**Outward shift of the neighbours, defect formation energy and gap between filled and empty levels of point defects in crystals that contain sulfur**

The table lists the outward shift of the neighbours, defect formation energy and gap between filled and empty levels of 17 point defects in crystals that contain sulfur, calculated with rVV10 in the unnamed plane-wave code.

| crystal | crystal structure | defect | mean outward shift of neighbours (Å) | defect formation energy (eV) | gap between filled and empty levels (eV) |
|---|---|---|---|---|---|
| GaIn3Se3S | P3m1 | Ga vacancy, cell of 31 atoms | −0.53 | 2.2 | 0.00 |
| Ge8Te3Se3S2 | Pm | Se vacancy (site 2 of 3), cell of 31 atoms | −0.39 | 2.2 | 0.31 |
| GaInSeS | P-6m2 | S vacancy, cell of 31 atoms | −0.24 | 2.2 | 0.27 |
| W4Te5S3 | P3m1 | Te vacancy (site 3 of 5), cell of 47 atoms | −0.21 | 1.7 | 0.21 |
| Hf2PtS6 | P-3m1 | Pt vacancy, cell of 35 atoms | −0.16 | 3.7 | 0.31 |
| GeSb2Te2S2 | R3m | Sb vacancy (next to 6 Te), cell of 27 atoms | −0.10 | 1.2 | 0.00 |
| Al4TeSeS2 | P3m1 | S-on-Te antisite, cell of 72 atoms | −0.09 | −1.9 | 0.90 |
| GeSnSeS | Pm | S vacancy (next to 2 Ge and 1 Sn), cell of 31 atoms | −0.08 | 2.4 | 0.44 |
| Ge4TeSe2S | Pm | Ge vacancy (next to 2 Se and 1 Te), cell of 31 atoms | −0.08 | 1.1 | 0.00 |
| Mo2TeSeS2 | P3m1 | Se vacancy (site 2 of 2), cell of 35 atoms | −0.03 | 2.7 | 0.00 |
| Mo2SeS3 | Pm | S vacancy (site 1 of 3), cell of 35 atoms | −0.01 | 3.1 | 0.45 |
| W4Se7S | Pm | W vacancy (site 2 of 4), cell of 23 atoms | 0.01 | 4.1 | 0.12 |
| Mo4Te4Se3S | P3m1 | Te-on-Se antisite (site 2 of 3), cell of 48 atoms | 0.06 | 0.6 | 0.17 |
| NiPS3 | C2/m | Ni vacancy, cell of 29 atoms | 0.10 | 1.2 | 0.00 |
| WMoTe2S2 | P-6m2 | Te-on-W antisite, cell of 24 atoms | 0.15 | 4.4 | 0.00 |
| CdSn5S6 | Pm | Sn vacancy (site 4 of 5), cell of 23 atoms | 0.20 | 1.7 | 0.00 |
| Ge2Sn2Se3S | Pm | Ge vacancy (site 2 of 4), cell of 31 atoms | 0.21 | 1.6 | 0.04 |

The defect formation energy ranges from −1.9 eV for the S-on-Te antisite in Al4TeSeS2 to 4.4 eV for the Te-on-W antisite in WMoTe2S2. The gap between filled and empty levels and the defect formation energy appear unrelated across these crystals. The mean defect formation energy is 3.4 eV for the 3 crystals that contain tungsten and 1.7 eV for the others. The defects considered here are neutral. Defect energies are given for exchange of atoms with the pure elements.